## Mean nearest-neighbour distance, band gap and formation energy of crystals that contain gallium

For 13 crystals that contain gallium we calculated the mean nearest-neighbour distance, band gap and formation energy with r2SCAN, using the unnamed code. The results are collected in the table below. Whether all of these crystals can be made is not something these calculations show, and a few exist only on paper.

| crystal | structure | mean nearest-neighbour distance (Å) | band gap (eV) | formation energy (eV/atom) |
|---|---|---|---|---|
| SrTiGa2O6 | P4/mmm | 2.026 | 0.498 | -2.117 |
| AlGaCu2S4 | I-4 | 2.278 | 1.708 | -0.861 |
| Ga3BP2N2 | P3m1 | 1.985 | 0.000 | 0.117 |
| AlGa3InN5 | R3m | 1.943 | 1.166 | -0.662 |
| GaCuTeSe | I2_12_12_1 | 2.475 | 0.538 | -0.437 |
| AlGa3Sb3P | R3m | 2.513 | 0.360 | -0.273 |
| YGaO3 | R-3c | 2.014 | 4.938 | -2.946 |
| Sc3Al3Ga2B4N12 | P3 | 1.727 | 2.236 | -1.011 |
| GaIn2BP4 | Pm | 2.228 | 0.481 | -0.159 |
| GdGaO3 | C2/m | 2.023 | 3.645 | -2.745 |
| AlGa2InSb4 | R3m | 2.679 | 0.234 | -0.227 |
| Li2GaInO4 | C2/m | 2.039 | 3.577 | -2.030 |
| Al3GaIn2N6 | P31m | 1.936 | 1.962 | -0.876 |

The table shows an inverse tendency between formation energy and band gap. A higher formation energy mostly comes with a smaller band gap. A counterexample: AlGaCu2S4 (formation energy -0.861 eV/atom, band gap 1.708 eV) and SrTiGa2O6 (formation energy -2.117 eV/atom, band gap 0.498 eV). The formation energy of AlGaCu2S4 is higher, yet its band gap is larger. The band gap spans a range from 0.000 eV for Ga3BP2N2 up to 4.938 eV for YGaO3.